Estimated Vickers hardness, mean nearest-neighbour distance and Grüneisen parameter of crystals of space group P-43m that contain carbon

The table lists the estimated Vickers hardness, mean nearest-neighbour distance and Grüneisen parameter of 8 crystals of space group P-43m that contain carbon, calculated with PBEsol in VASP.

| crystal | estimated Vickers hardness (GPa) | mean nearest-neighbour distance (Å) | Grüneisen parameter at 300 K |
|---|---|---|---|
| Si4Ge3C | 9.9 | 2.143 | 0.582 |
| Si7C | 10.6 | 2.122 | 0.349 |
| Si4GeC3 | 16.1 | 1.991 | 0.666 |
| Si3SnC4 | 22.3 | 1.940 | 0.774 |
| Si3GeC4 | 26.6 | 1.901 | 0.746 |
| Si3C5 | 33.1 | 1.734 | 0.827 |
| GeC7 | 48.5 | 1.648 | 0.903 |
| SiC7 | 51.7 | 1.626 | 0.831 |

Ranking the crystals by mean nearest-neighbour distance reverses their ranking by estimated Vickers hardness, with no exception. The largest mean nearest-neighbour distance in the table belongs to Si4Ge3C, 2.143 Å, the smallest to SiC7, 1.626 Å.